Band gap and formation energy of crystals of space group I4/m that contain sulfur

The band gap and formation energy of 8 crystals of space group I4/m that contain sulfur were calculated with VASP at the r2SCAN level and are collected in the table. The mean atomic mass is not a calculated result but follows from the formula.

```
crystal      mean atomic mass (u)  band gap (eV)  formation energy (eV/atom)
V5S4                           43           0.00                     -1.0473
Nb5S4                          66           0.00                     -1.0319
Ti5S4                          41           0.00                     -1.4265
Ag4TeS5                        72           0.00                     -0.0458
Sr2CuSO6                       37           0.55                     -1.8771
In6TeSe2S12                    65           1.76                     -0.4665
In6Te2SeS12                    67           1.81                     -0.4857
Mg5TeS4                        38           2.72                     -1.4766
```

In this table there is no clear relation between mean atomic mass and band gap. The mean atomic mass hardly separates Nb5S4 (66 u) from In6TeSe2S12 (65 u), yet their band gaps are 0.00 eV and 1.76 eV. Splitting the table, the 4 crystals that contain tellurium give a mean band gap of 1.57 eV, the remainder 0.14 eV.